# Minimum direct gap, ionisation energy and electron affinity of films that contain silicon

We now look at 13 films that contain silicon. Their minimum direct gap, ionisation energy and electron affinity, as given below, come from r2SCAN calculations carried out in VASP. The crystal structures used here had been relaxed beforehand with PBE.

```
crystal         crystal structure                    film  minimum direct gap (eV)  ionisation energy (eV)  electron affinity (eV)
Si2GeSnC2(100)              I-4m2                   3.5 Å                     0.28                    3.93                     3.6
Si2Sn(010)                   Imm2        18.6 Å, H-capped                     0.71                    4.58                     3.9
Si3GeC2(100)                 Imm2                   6.5 Å                     0.74                    5.28                     4.8
Si3Ge(001)                   C2/m        20.0 Å, H-capped                     1.23                    4.76                     3.8
HfSi2O6(001)                    –  8 Å, Hf at the surface                     1.46                    2.71                     1.2
Si3Sn(11-20)                  R3m         6.1 Å, H-capped                     1.68                    4.99                     3.3
SnSiO4(010)                  Cmmm                   9.8 Å                     1.74                    7.31                     5.6
SiGe3(10-10)               P6_3mc         3.5 Å, H-capped                     1.93                    5.09                     3.2
SiS2(110)                   I-42d                  12.0 Å                     2.82                    7.06                     4.3
SiC(10-10)                 P6_3mc        10.7 Å, H-capped                     2.96                    5.18                     2.2
MgSiN2(110)                 I-42d                   8.2 Å                     3.08                    5.52                     2.6
SiO2(110)                   I-42d                  10.7 Å                     4.25                    8.52                     4.3
K2SiF6(110)                 Fm-3m                   5.8 Å                     7.81                    8.74                     0.9
```

There is a general tendency for the minimum direct gap to be larger in crystals whose ionisation energy is higher. Compare Si3GeC2(100) with Si3Sn(11-20). Although the ionisation energy of Si3GeC2(100) (5.28 eV) is higher than that of Si3Sn(11-20) (4.99 eV), the minimum direct gap of Si3GeC2(100) (0.74 eV) is smaller than that of Si3Sn(11-20) (1.68 eV).